# Entropy at 298 K and refractive index for crystals that contain calcium

The calculations covered 14 crystals that contain calcium. They were done in VASP 6.6.1 with PBEsol. The table records the entropy at 298 K and refractive index for each.

| crystal | entropy at 298 K (J/(K·mol of atoms)) | long-wavelength refractive index |
|---|---|---|
| Ca3PbF8 (Pm-3m) | 26.5 | 1.613 |
| Ca4TeS3 (Pm-3m) | 32.6 | 2.381 |
| CaMg2C3N6 (C2/m) | 15.5 | 1.855 |
| Ca2MgC3N6 (C2/m) | 16.7 | 1.857 |
| Ca6AsP2I3 (C2/m) | 37.4 | 2.523 |
| CaCl2 (Pnnm) | 37.2 | 1.690 |
| Ba2CaWO6 (I4/m) | 25.6 | 2.141 |
| Ca4Te3Se (Pm-3m) | 39.8 | 2.578 |
| SrCa3Se4 (Pm-3m) | 36.7 | 2.396 |
| CaMgGe2O6 (R-3) | 16.1 | 1.808 |
| SrCa3Te4 (Pm-3m) | 42.1 | 2.592 |
| CaSe (rock salt) | 34.8 | 2.417 |
| SrCaO2 (P4/mmm) | 25.1 | 1.971 |
| Sr3CaO4 (Pm-3m) | 26.9 | 1.973 |

We saw a tendency in the table. Where the entropy at 298 K was higher, the refractive index was mostly higher too. CaCl2 went against this. Its entropy at 298 K was higher than that of Ba2CaWO6 (37.2 J/(K·mol of atoms) against 25.6 J/(K·mol of atoms)). Yet its refractive index was lower: 1.690 against 2.141. The refractive index was highest for SrCa3Te4 (2.592) and lowest for Ca3PbF8 (1.613). The mean refractive index was 2.517 for the 3 crystals that contain tellurium. It was 2.022 for all other crystals. By entropy at 298 K, Ca6AsP2I3 and CaCl2 were almost twins, with 37.4 J/(K·mol of atoms) and 37.2 J/(K·mol of atoms). By refractive index they were not, with 2.523 and 1.690. These calculations did not show whether every crystal here can be made. Some exist only on paper.